### Sheets that contain tellurium, calculated energy above the bulk and minimum direct gap

Below are energy above the bulk and minimum direct gap of 10 sheets that contain tellurium. All values were calculated with r2SCAN+D3(BJ) in GPAW 26.7.0.

| crystal | form | energy above the bulk (J/m²) | minimum direct gap (eV) |
|---|---|---|---|
| HfTeS | single layer | 0.3 | 0.565 |
| Sb6Te7Se2 | 2 layers | 0.3 | 0.620 |
| GaTlTeSe | 2 layers | 0.4 | 0.771 |
| HfPt3Te4Se4 | single layer | 0.4 | 0.773 |
| BiSb3Te5Se | single layer | 0.3 | 1.053 |
| InTe | 3 layers | 0.2 | 1.252 |
| Ga2InTeSe2 | 2 layers | 0.3 | 1.431 |
| Ga4TeSeS2 | 2 layers | 0.3 | 1.481 |
| Mo3TeSe5 | single layer | 0.4 | 1.485 |
| GaInTeSe | 2 layers | 0.3 | 1.523 |

Minimum direct gap is largest for GaInTeSe (1.523 eV) and smallest for HfTeS (0.565 eV). Between energy above the bulk and minimum direct gap the table shows no evident link. Crystals that contain indium (3 of them) average 1.402 eV in minimum direct gap. The others average 0.964 eV.